### Crystals that contain mercury: calculated formation energy, volume per atom and density

For 11 crystals that contain mercury, the formation energy, volume per atom and density were calculated with SevenNet-l3i5 in SevenNet 0.13.0 and are given in the table. The mean atomic mass is fixed by the formula of each crystal.

\begin{tabular}{lrrrr}
\hline
crystal & formation energy (eV/atom) & volume per atom (Å³) & mean atomic mass (u) & density (g/cm³) \\
\hline
Hg4SeS3 (C2/m) & 0.0141 & 22.453 & 122 & 9.037 \\
MgHgTeSe (R3m) & -0.6091 & 32.242 & 108 & 5.556 \\
AlGaHg2O4 (P-3m1) & -1.4603 & 13.090 & 70 & 8.910 \\
Zn4HgTeSe4 (Imm2) & -0.5527 & 26.149 & 91 & 5.751 \\
Na2HgO2 (I4/mmm) & -1.0733 & 16.336 & 56 & 5.663 \\
MgHg3O4 (Cmmm) & -0.7196 & 13.965 & 86 & 10.257 \\
MgCd2Hg3O6 (Cm) & -0.8394 & 16.900 & 79 & 7.753 \\
AgHgN (P-6m2) & 0.8598 & 19.577 & 107 & 9.117 \\
SrHgF3 (R3c) & -2.6674 & 19.599 & 69 & 5.850 \\
Hg2TeS (P4/mmm) & 0.0532 & 25.707 & 140 & 9.057 \\
Hg2SeS (P3m1) & -0.1661 & 28.985 & 128 & 7.336 \\
\hline
\end{tabular}

As a tendency, the volume per atom increases with the mean atomic mass. MgHg3O4 has a higher mean atomic mass than SrHgF3, 86 u against 69 u. Its volume per atom is nevertheless smaller, 13.965 Å³ against 19.599 Å³.